Table of maximum atomic spin moment, band gap on the k-point mesh and lattice parameter a for crystals of space group I4cm

The table holds calculated maximum atomic spin moment, band gap on the k-point mesh and lattice parameter a for 9 crystals of space group I4cm. The method was PBE+U, and the program was VASP 6.6.1. Zero stands for any gap under 0.1 eV.

```
crystal     max. spin moment of an atom (μB)  gap on the k-point mesh (eV)  a (Å)
MnZn2As2O9                              3.56                           0.0  9.309
FeCo2As2O9                              3.69                           0.1  9.298
Mg2VAs2O9                               1.09                           3.0  9.241
MnHg2As2O9                              2.82                           0.1  9.145
MnZn2P2O9                               3.62                           0.0  9.103
VNi2P2O9                                1.81                           3.0  9.081
VCo2P2O9                                2.75                           2.5  9.081
Mg2VP2O9                                1.10                           3.1  9.021
CaCo2B2O6                               2.68                           2.4  8.967
```

Crystals with a larger maximum atomic spin moment mostly have a smaller band gap on the k-point mesh. FeCo2As2O9 has a larger maximum atomic spin moment than MnZn2As2O9 (3.69 μB against 3.56 μB). Yet its band gap on the k-point mesh is larger: 0.1 eV against 0.0 eV.

Of all the crystals, FeCo2As2O9 has the largest maximum atomic spin moment. It is 3.69 μB. At the other end stands Mg2VAs2O9, with 1.09 μB. Now group the crystals. Those that contain vanadium number 4. Their maximum atomic spin moment averages 1.69 μB, against 3.27 μB for the others. The calculations say nothing about whether each crystal can actually be made. Some of them exist only on paper.